Shear modulus and Poisson's ratio, crystals that contain oxygen

Listed here are 11 crystals that contain oxygen and their shear modulus and Poisson's ratio, each value calculated by the unnamed code with PBEsol.

| crystal | shear modulus (GPa) | Poisson's ratio |
|---|---|---|
| K2TaBiO6 (Fm-3m) | 101.39 | 0.227 |
| ZnCdO2 (R-3m) | 50.79 | 0.359 |
| SrHf2PbO6 (P4/mmm) | 95.36 | 0.268 |
| LaScIn2O6 (P-6m2) | 22.91 | 0.418 |
| HfTiO4 (I4_1md) | 102.78 | 0.298 |
| K2ZrRuO6 (Fm-3m) | 100.05 | 0.255 |
| Ag2GeO3 (Pmmn) | 26.27 | 0.382 |
| NaLiNb2O6 (C2/c) | 25.67 | 0.354 |
| La2MgHfO6 (R3) | 58.34 | 0.280 |
| Sc3CuO (Pm-3m) | 67.59 | 0.250 |
| LiTiO2 (R-3m) | 89.36 | 0.239 |

A higher shear modulus generally goes with a lower Poisson's ratio here, though not in every case. One exception: the shear modulus of HfTiO4 is higher than that of Sc3CuO, 102.78 GPa against 67.59 GPa, yet its Poisson's ratio, 0.298, is higher than 0.250. HfTiO4 has the highest shear modulus at 102.78 GPa. LaScIn2O6 has the lowest shear modulus at 22.91 GPa. Whether each crystal can be made is not shown by calculations of this kind, and some are known only on paper.